**Computed values for crystals of space group R3m that contain phosphorus: band gaps**

The table covers 12 crystals of space group R3m that contain phosphorus. Its columns give the band gaps, as calculated with PBE in CP2K. Before the calculations, all structures were relaxed with PBEsol. The mean atomic mass is not a calculated result. It follows from the chemical formula.

\begin{tabular}{lrr}
\hline
crystal & band gap (eV) & mean atomic mass (u) \\
\hline
Al4GaP5 & 1.562 & 33.25 \\
GaAlP2 & 1.615 & 39.66 \\
Al5As4P & 1.411 & 46.56 \\
Li2Cd2PN & 0.000 & 47.28 \\
AlInP2 & 1.426 & 50.94 \\
Al8Sb4AsP3 & 0.387 & 54.42 \\
TaPC2 & 0.000 & 58.99 \\
K4HgAsP & 0.930 & 66.13 \\
GaIn3P4 & 0.544 & 67.26 \\
Ga5As4P & 0.630 & 67.93 \\
AlInSbP & 0.000 & 73.63 \\
In5As4P & 0.000 & 90.48 \\
\hline
\end{tabular}

The band gap and the mean atomic mass tend to move in opposite directions. A larger band gap usually goes with a lower mean atomic mass. The tendency does not hold for Ga5As4P and Li2Cd2PN. The band gap of Ga5As4P is larger: 0.630 eV against 0.000 eV. But its mean atomic mass is higher: 67.93 u against 47.28 u. Averaged over the 6 crystals that contain aluminium, the band gap is 1.067 eV. Averaged over the others, it is 0.351 eV. Calculations with PBE usually underestimate band gaps compared with measurement. Whether all of these crystals can be made is not shown by such calculations. Some of them exist only on paper.